Consider 7 germanium interstitials. For each of them, maximum shift of a host atom and defect formation energy were calculated with r2SCAN+rVV10, using the unnamed code, and the results are collected in the table.

```
crystal     crystal structure                             defect  max. shift of a host atom (Å)  defect formation energy (eV)
Ge7SnSe7S                  Pm  Ge interstitial, cell of 33 atoms                          1.268                          1.82
Ge2SnO6                    C2  Ge interstitial, cell of 37 atoms                          1.496                          1.91
Th2SiGe                Pmc2_1  Ge interstitial, cell of 33 atoms                          0.564                          1.99
GeBiSbTe4                 R3m  Ge interstitial, cell of 29 atoms                          0.357                          2.00
GeSe                     Pnma  Ge interstitial, cell of 33 atoms                          0.747                          2.55
ScInSiGeO7                 P1  Ge interstitial, cell of 34 atoms                          1.419                          4.07
Si6GeC5                  Pmm2  Ge interstitial, cell of 49 atoms                          0.847                          5.76
```

Within this table, defect formation energy and maximum shift of a host atom show no clear relation. Here the defects carry no charge, and the energies assume atoms are exchanged with the pure elements.